The outward shift of the neighbours and maximum shift of a host atom of point defects in crystals that contain tin

Calculated with PET-OMat-S in UPET 0.3.1, the outward shift of the neighbours and maximum shift of a host atom of 16 point defects in crystals that contain tin are set out below.

| crystal | crystal structure | defect | mean outward shift of neighbours (Å) | max. shift of a host atom (Å) |
|---|---|---|---|---|
| CuSn | NiAs type | Cu vacancy, cell of 31 atoms | −0.05 | 0.05 |
| Ni3Sn | P6_3/mmc | Ni vacancy, cell of 23 atoms | −0.01 | 0.09 |
| CaSnO3 | R-3 | Sn-on-Ca antisite, cell of 30 atoms | 0.07 | 0.09 |
| SnO2 | P4_2/mnm | Sn vacancy, +2% biaxial strain in the (001) plane, cell of 23 atoms | 0.09 | 0.10 |
| SiGeSn2O8 | P2 | Ge-on-Si antisite, cell of 48 atoms | 0.09 | 0.10 |
| Ge3Sn | R3m | Sn-on-Ge antisite (next to 3 Ge and 1 Sn), cell of 28 atoms | 0.13 | 0.13 |
| ZnSnBi2 | R3m | Sn-on-Bi antisite (next to 1 Sn and 3 Zn), cell of 28 atoms | −0.09 | 0.14 |
| Sn4As3P | Pm-3m | As-on-Sn antisite (next to 6 As), cell of 32 atoms | −0.06 | 0.16 |
| PbSnS2 | Amm2 | Pb-on-S antisite (5-fold site), cell of 24 atoms | 0.10 | 0.18 |
| Li2AgSn | F-43m | Li vacancy (next to 4 Ag and 4 Li), cell of 31 atoms | −0.13 | 0.24 |
| CdSnPbTe3 | P3m1 | Te vacancy (next to 3 Pb and 3 Sn), cell of 23 atoms | −0.05 | 0.34 |
| Zr2TiSnS8 | C2/m | S vacancy (next to 1 Sn and 2 Zr), cell of 23 atoms | 0.11 | 0.46 |
| Si3Sn2C5 | R3m | Si vacancy (site 3 of 3), cell of 29 atoms | 0.40 | 0.47 |
| Si3Sn | Pmma | Sn vacancy, cell of 31 atoms | −0.38 | 0.52 |
| Si7Sn2C | Cm | Sn vacancy (site 2 of 2), cell of 29 atoms | −0.65 | 1.32 |
| Zn2SiSnO6 | R3 | Sn vacancy, cell of 39 atoms | −0.03 | 2.74 |

The outward shift of the neighbours ranges from −0.65 Å for the Sn vacancy in Si7Sn2C to 0.40 Å for the Si vacancy in Si3Sn2C5. In this table the outward shift of the neighbours and the maximum shift of a host atom show no clear relation.